Using UPET 0.3.1 with PET-MAD-S 1.6+D3(BJ), the elastic constant C11, formation energy and elastic constant C12 were calculated for 12 crystals that contain fluorine, and the table below gives the values. No calculation is needed for the mean atomic mass, which is given by the formula.

```
crystal        structure  C11 (GPa)  formation energy (eV/atom)  C12 (GPa)  mean atomic mass (u)
CsLaNF               R3m        110                      -2.123       40.4                 76.21
BaLiTeF           P4/nmm         85                      -2.659       14.6                 72.72
HfNF        half-Heusler        483                      -2.640      110.2                 70.50
BaPbF4            P4/nmm        103                      -3.391        0.8                 70.09
MoAsF                R3m        129                      -0.995       48.5                 63.29
Ba2SnPbF8           P4mm        108                      -3.394       -0.7                 62.71
Ba2Zr2N3F3         P-4m2        214                      -2.622       84.5                 55.61
SrF2            fluorite        129                      -4.315       48.5                 41.87
Rb2MgZnF6         P4/mmm        139                      -3.239       50.3                 37.46
Ca2NF              P-3m1        150                      -2.241       49.1                 28.29
CaF2            fluorite        148                      -4.307       57.4                 26.02
MgF2            fluorite        315                      -3.730       29.1                 20.77
```

At one end of the range lies HfNF, with an elastic constant C12 of 110.2 GPa. At the other lies Ba2SnPbF8, with -0.7 GPa. In most cases, a crystal with a higher elastic constant C12 also has a higher elastic constant C11. Rb2MgZnF6 and MgF2 run against this tendency: the elastic constant C12 of Rb2MgZnF6 is higher (50.3 GPa against 29.1 GPa), yet its elastic constant C11 is lower (139 GPa against 315 GPa). Averaged over the 4 crystals that contain nitrogen, the elastic constant C12 is 71.0 GPa. For the remaining crystals the mean is 31.1 GPa.